**Results for point defects in crystals that contain tungsten: defect formation energy and gap between filled and empty levels**

For 11 point defects in crystals that contain tungsten, the defect formation energy and gap between filled and empty levels were calculated with PBE+D3(BJ) in VASP and are given below.

| crystal | crystal structure | defect | defect formation energy (eV) | gap between filled and empty levels (eV) |
|---|---|---|---|---|
| WMoSeS3 | P3m1 | W vacancy, cell of 23 atoms | 6.374 | 0.0 |
| WMo2S6 | Cm | S vacancy (site 5 of 6), cell of 26 atoms | 3.244 | 0.3 |
| W4SeS7 | Pm | S vacancy (site 1 of 7), cell of 23 atoms | 3.532 | 0.4 |
| WMoS4 | P-6m2 | W vacancy, +2% biaxial strain in the (0001) plane, cell of 23 atoms | 6.333 | 0.0 |
| W2SeS3 | Pmm2 | W vacancy (site 4 of 4), cell of 23 atoms | 5.755 | 0.0 |
| W4TeSe7 | P3m1 | W vacancy (site 2 of 4), cell of 35 atoms | 4.944 | 0.0 |
| W2Mo2Se3S5 | Pm | S-on-Mo antisite (next to 5 S and 1 Se), cell of 24 atoms | 5.586 | 0.0 |
| WMo3Te2Se6 | P3m1 | W-on-Mo antisite (site 1 of 3), cell of 36 atoms | 0.484 | 0.4 |
| W2TeSe3 | P3m1 | Te-on-W antisite (next to 6 Se), cell of 24 atoms | 4.716 | 0.0 |
| W2Se3S | P3m1 | S-on-Se antisite (site 3 of 3), cell of 24 atoms | -0.578 | 0.8 |
| W4Se7S | P3m1 | Se vacancy (site 6 of 7), cell of 35 atoms | 3.183 | 0.2 |

Across the table, the defect formation energy largely falls as the gap between filled and empty levels rises. The trend does not hold for the S vacancy in W4SeS7 compared with the Se vacancy in W4Se7S. With a gap between filled and empty levels of 0.4 eV against 0.2 eV, the S vacancy in W4SeS7 still has the higher defect formation energy, 3.532 eV against 3.183 eV. The W vacancy in WMoSeS3 has the highest defect formation energy in the table (6.374 eV), and the S-on-Se antisite in W2Se3S has the lowest defect formation energy (-0.578 eV). The energies refer to neutral defects and to atoms taken from or given to the pure elements.